For 11 crystals of space group P3m1, Fermi velocities were calculated with MS2 in VASP 6.6.1. The table sums up what came out. All structures used here come from an earlier relaxation with PBEsol. The average atomic mass needs no calculation of this kind, since the formula fixes it.

| crystal | mean Fermi velocity (×10⁵ m/s) | mean atomic mass (u) |
|---|---|---|
| CoHgSeO | 4.88 | 89 |
| AlCuO2 | 1.14 | 31 |
| TaNbCN | 3.41 | 75 |
| InCuAu2 | 8.80 | 143 |
| InAgAu2 | 10.48 | 154 |
| InCoAu2 | 4.96 | 142 |
| Ni2NCl | 2.72 | 42 |
| InBSb2 | 5.18 | 92 |
| RhIr2Mo | 4.54 | 146 |
| InAuSb2 | 6.58 | 139 |
| AlAuO2 | 1.48 | 64 |

Sorting by Fermi velocity mostly sorts by mean atomic mass as well: crystals with a higher Fermi velocity generally show a higher mean atomic mass. Compare InBSb2 with RhIr2Mo: InBSb2 has the higher Fermi velocity, 5.18 ×10⁵ m/s against 4.54 ×10⁵ m/s, and still its mean atomic mass is lower, 92 u against 146 u. The highest Fermi velocity in the table belongs to InAgAu2, at 10.48 ×10⁵ m/s, and the lowest to AlCuO2, at 1.14 ×10⁵ m/s.